The volume per atom, maximum zone-centre phonon frequency without LO shift, minimum direct gap and density of crystals that contain sodium

Below are 10 crystals that contain sodium with their volume per atom, maximum zone-centre phonon frequency without LO shift, minimum direct gap and density. Every value comes from a PBEsol+D3 calculation in SIESTA.

```
crystal     structure  volume per atom (Å³)  max. phonon at Γ, no LO shift (cm⁻¹)  minimum direct gap (eV)  density (g/cm³)
NaAgBr2          R-3m                 23.78                                181.48                      2.4             5.07
NaIO4          I4_1/a                 13.64                                745.86                      1.4             4.34
CsNa2P        Heusler                 26.27                                162.43                      1.0             3.32
Na3CaLuSe4      P-43m                 28.62                                274.87                      2.8             3.87
CsNa2As       Heusler                 27.89                                158.82                      0.6             3.78
NaNO2            Imm2                 12.88                               1320.87                      2.5             2.22
NaAgF2           R-3m                 13.25                                309.73                      1.6             5.29
BaNa3LuSe4      P-43m                 31.47                                232.43                      2.7             4.09
NaClO3         P2_1/m                 13.15                                952.33                      4.7             2.69
Na3LuCdSe4      P-43m                 27.26                                272.35                      1.3             4.55
```

As a rule, though not without exceptions, a higher maximum zone-centre phonon frequency without LO shift goes with a smaller volume per atom in this table. Compare Na3CaLuSe4 with NaAgBr2: a higher maximum zone-centre phonon frequency without LO shift for Na3CaLuSe4 (274.87 cm⁻¹ against 181.48 cm⁻¹) comes with a larger volume per atom (28.62 Å³ against 23.78 Å³). A mean maximum zone-centre phonon frequency without LO shift of 1006.35 cm⁻¹ holds for the 3 crystals that contain oxygen, against 227.44 cm⁻¹ for the rest.